The table lists density, Debye temperature and shear modulus for 19 crystals of space group I4mm, all calculated with PBEsol in VASP 6.6.1.

\begin{tabular}{lrrr}
\hline
crystal & density (g/cm³) & elastic Debye temperature (K) & shear modulus (GPa) \\
\hline
CoNiPt & 14.3 & 410 & 114.7 \\
Hf2MoC2N & 12.1 & 575 & 183.9 \\
Hf2NbC2N & 11.7 & 601 & 198.9 \\
TiWGe & 11.1 & 409 & 103.5 \\
CoNiCu & 9.4 & 476 & 93.0 \\
LaGa3Pt & 9.2 & 252 & 38.2 \\
FeCoNi & 9.0 & 453 & 80.2 \\
HfTi2N2O & 8.6 & 604 & 134.4 \\
YNbPd & 8.0 & 261 & 36.1 \\
SnPb2Se2S & 7.5 & 222 & 30.0 \\
VSiGe & 6.3 & 623 & 127.2 \\
Nb2V2Si4As3P & 6.2 & 569 & 110.3 \\
BaSr3Sb2O & 5.0 & 238 & 25.8 \\
Cs3RbI2Br2 & 4.5 & 128 & 8.0 \\
Cs2SnBr5Cl & 4.4 & 121 & 6.2 \\
K3NaMg4Sb4 & 3.3 & 223 & 14.6 \\
K4Mg4Sb3As & 3.2 & 238 & 16.0 \\
K4Mg4Sb3P & 3.0 & 244 & 15.8 \\
K4Mg4SbAs3 & 3.0 & 265 & 17.7 \\
\hline
\end{tabular}

Hf2NbC2N has the highest shear modulus of the set, 198.9 GPa, while the lowest shear modulus is that of Cs2SnBr5Cl, 6.2 GPa. On the whole, Debye temperature and shear modulus rise together. Where the Debye temperature is higher, the shear modulus is mostly higher too.

An exception is K4Mg4Sb3P against SnPb2Se2S. Its Debye temperature is higher (244 K against 222 K), yet its shear modulus is lower (15.8 GPa against 30.0 GPa). A further pair goes against the trend as well. Compared with CoNiPt, CoNiCu has the higher Debye temperature, 476 K against 410 K, but its shear modulus, at 93.0 GPa, is lower than the 114.7 GPa of CoNiPt. The 3 crystals that contain hafnium have a mean shear modulus of 172.4 GPa, against 52.3 GPa for the rest.